Calculated maximum gap near the Fermi level, outward shift of the neighbours and maximum shift of a host atom of gallium vacancies in crystals that contain selenium

Here we have calculated the maximum gap near the Fermi level, outward shift of the neighbours and maximum shift of a host atom for 6 gallium vacancies in crystals that contain selenium, using PBE as the method and GPAW as the program, and collected the results in a table.

```
crystal     crystal structure                                                       defect  max. gap near the Fermi level (eV)  mean outward shift of neighbours (Å)  max. shift of a host atom (Å)
AlGa5Se6                    –            Ga vacancy (site 3 of 3), sheet, cell of 35 atoms                               1.574                                 −0.68                          2.261
Ga2SeS                      –  Ga vacancy (next to 1 Ga and 3 Se), sheet, cell of 35 atoms                               1.361                                 −0.29                          1.440
GaInSe2                     –                          Ga vacancy, sheet, cell of 31 atoms                               1.161                                 −0.61                          1.207
Ga2TeSe                     –            Ga vacancy (site 2 of 6), sheet, cell of 35 atoms                               1.103                                 −0.15                          1.121
GaSe                        –                          Ga vacancy, sheet, cell of 35 atoms                               0.859                                 −0.63                          1.203
Ga2Cu2Se3S                 C2                                 Ga vacancy, cell of 31 atoms                               0.369                                 −0.10                          0.179
```

Of all the crystals listed, the Ga vacancy in AlGa5Se6 has the largest maximum gap near the Fermi level (1.574 eV) and the Ga vacancy in Ga2Cu2Se3S the smallest (0.369 eV). As a rule of thumb for this table, a larger maximum shift of a host atom mostly comes with a larger maximum gap near the Fermi level, even if not every pair of crystals follows it. Not every pair follows the trend, however. The Ga vacancy in GaSe has a larger maximum shift of a host atom than the Ga vacancy in Ga2TeSe, with 1.203 Å compared with 1.121 Å, but its maximum gap near the Fermi level of 0.859 eV is smaller than the 1.103 eV of the Ga vacancy in Ga2TeSe.